# Computed density and volume per atom for crystals that contain carbon

The table below lists the density and volume per atom of 17 crystals that contain carbon, calculated with PET-OMAD-S in UPET.

| crystal | density (g/cm³) | volume per atom (Å³) |
|---|---|---|
| Si3Ge2C (I-4m2) | 3.95 | 16.9 |
| HfTiWC (P-6m2) | 11.95 | 14.7 |
| Nb3Mo3C4 (P4mm) | 8.52 | 12.0 |
| Si5C (C2/m) | 2.51 | 16.8 |
| TaNb3V2C6 (C2/m) | 8.50 | 10.3 |
| Si6Ge2PbC5 (R3m) | 4.90 | 14.1 |
| Y2H2C (I-4m2) | 2.99 | 21.3 |
| Hf2TiMoC4 (C2/m) | 10.32 | 11.0 |
| Hf2Sn2Pb3C3 (R3m) | 9.99 | 20.8 |
| BaMgC2O6 (R-3m) | 3.87 | 12.1 |
| Nb5MoB3C3 (P3m1) | 7.71 | 11.3 |
| Cu3SeC (Pmmm) | 7.07 | 13.2 |
| Si7GeC8 (R3m) | 3.60 | 10.5 |
| Nb4C3 (I4/mmm) | 7.83 | 12.3 |
| Sn2C (P-3m1) | 6.21 | 22.2 |
| ZrV3C4 (Pm-3m) | 6.20 | 9.8 |
| Hf5NbC6 (C2/m) | 12.20 | 12.0 |

No clear connection between the density and the volume per atom can be discerned in these data. Dividing the mean atomic mass by the volume per atom yields the density. If the mass is in u and the volume in Å³, the quotient must be multiplied by 1.6605 to be expressed in g/cm³. Among these crystals, the volume per atom is largest for Sn2C (22.2 Å³) and smallest for ZrV3C4 (9.8 Å³).